The table below gives the minimum optical phonon frequency, volume per atom, longitudinal speed of sound and Young's modulus of 10 crystals that contain potassium, calculated with PBEsol in Quantum ESPRESSO.

```json
[
  {"crystal": "KAu3Se2", "structure": "P-3m1", "min. optical phonon at Γ (cm⁻¹)": 41, "volume per atom (Å³)": 26.80, "longitudinal speed of sound (km/s)": 1.89, "Young's modulus (GPa)": 20.97},
  {"crystal": "K2PtCl4", "structure": "P4/mmm", "min. optical phonon at Γ (cm⁻¹)": 80, "volume per atom (Å³)": 28.22, "longitudinal speed of sound (km/s)": 2.73, "Young's modulus (GPa)": 21.38},
  {"crystal": "K4CdSb2", "structure": "R-3m", "min. optical phonon at Γ (cm⁻¹)": 25, "volume per atom (Å³)": 42.99, "longitudinal speed of sound (km/s)": 2.79, "Young's modulus (GPa)": 16.14},
  {"crystal": "K2Te", "structure": "antifluorite", "min. optical phonon at Γ (cm⁻¹)": 107, "volume per atom (Å³)": 43.69, "longitudinal speed of sound (km/s)": 3.04, "Young's modulus (GPa)": 18.08},
  {"crystal": "K5ICl4", "structure": "R-3m", "min. optical phonon at Γ (cm⁻¹)": 39, "volume per atom (Å³)": 32.34, "longitudinal speed of sound (km/s)": 3.55, "Young's modulus (GPa)": 23.77},
  {"crystal": "KSr2AsCl2", "structure": "P-6m2", "min. optical phonon at Γ (cm⁻¹)": 44, "volume per atom (Å³)": 30.72, "longitudinal speed of sound (km/s)": 3.72, "Young's modulus (GPa)": 34.13},
  {"crystal": "RbKCu2O4", "structure": "Amm2", "min. optical phonon at Γ (cm⁻¹)": 77, "volume per atom (Å³)": 18.27, "longitudinal speed of sound (km/s)": 4.02, "Young's modulus (GPa)": 41.87},
  {"crystal": "KCu4S3", "structure": "P4/mmm", "min. optical phonon at Γ (cm⁻¹)": 65, "volume per atom (Å³)": 16.61, "longitudinal speed of sound (km/s)": 4.16, "Young's modulus (GPa)": 58.29},
  {"crystal": "KCaF3", "structure": "cubic perovskite", "min. optical phonon at Γ (cm⁻¹)": -49, "volume per atom (Å³)": 17.07, "longitudinal speed of sound (km/s)": 5.79, "Young's modulus (GPa)": 68.92},
  {"crystal": "KTaO3", "structure": "cubic perovskite", "min. optical phonon at Γ (cm⁻¹)": 87, "volume per atom (Å³)": 12.67, "longitudinal speed of sound (km/s)": 7.30, "Young's modulus (GPa)": 321.49}
]
```

- Crystals with a higher longitudinal speed of sound tend, on the whole, to have a higher Young's modulus as well.
- K4CdSb2 and KAu3Se2 illustrate an exception: the longitudinal speed of sound of K4CdSb2 (2.79 km/s) is higher than that of KAu3Se2 (1.89 km/s), but the Young's modulus of K4CdSb2 (16.14 GPa) is lower than that of KAu3Se2 (20.97 GPa).
- In terms of Young's modulus, KTaO3 (321.49 GPa) and K4CdSb2 (16.14 GPa) mark the two ends of the range.

In the phonon table, imaginary frequencies are listed as negative values. Any such entry indicates that the structure is unstable in this form.